The following values of the band gap, static permittivity and refractive index refer to 13 crystals that contain titanium and were obtained from PBEsol calculations performed with VASP.

```
crystal            band gap (eV)  static relative permittivity  long-wavelength refractive index
Rb2TiCl6 (Fm-3m)             2.1                           8.0                              1.85
HfTiO4 (Pmc2_1)              2.8                          14.8                              1.92
Li8TiO6 (R-3)                3.4                          16.0                              1.95
Hf2TiGeO8 (P2)               3.1                          16.4                              2.18
SrCaTi2O6 (R3)               3.6                          17.9                              2.18
ZrTiGe2O8 (C222)             2.8                          14.3                              2.20
HfTiO4 (I4_1/amd)            3.6                          23.7                              2.24
ZrHf2TiO8 (I-4)              3.4                          42.0                              2.36
ZrHfTi2O8 (P422)             2.9                          34.7                              2.49
CdTiO3 (R32)                 1.9                          61.0                              2.55
BaTi2PbO6 (R3m)              2.3                         165.0                              2.62
TiO2 (Pbca)                  2.3                          63.6                              2.67
TiO2 (rutile)                1.8                         443.5                              2.82
```

Among the crystals listed, TiO2 (rutile) has the highest refractive index, at 2.82, and Rb2TiCl6 the lowest, at 1.85. Crystals with a higher static permittivity tend, on the whole, to have a higher refractive index as well. One departure from this pattern concerns Li8TiO6 and ZrTiGe2O8. The static permittivity of Li8TiO6 is higher (16.0 against 14.3), while its refractive index is lower (1.95 against 2.20).